### The volume per atom and net spin moment per atom of crystals of four elements

For 9 crystals of four elements we tabulate the volume per atom and net spin moment per atom. These are computed results, obtained with PBE+U using VASP 6.6.1.

```
crystal       structure  volume per atom (Å³)  net moment per atom (μB)
MnFeAgF6           P321                  14.7                       0.0
MnTl4AgF9        Pmc2_1                  19.2                       0.2
Gd3MgAlS7          P6_3                  21.6                       1.8
Ba3NiSi2O8         C2/c                  14.5                       0.1
CsBaNiO3           Cmce                  19.2                       0.0
MgZnCr3O8        P6_3mc                  10.9                       0.5
Cd2FeSiO5        P4/nmm                  12.8                       0.4
GdZn4Al4Fe4      I4/mmm                  14.8                       0.0
Eu3Pd4Si2Ge2       Immm                  21.5                       1.9
```

In this table there is no clear relation between the volume per atom and the net spin moment per atom.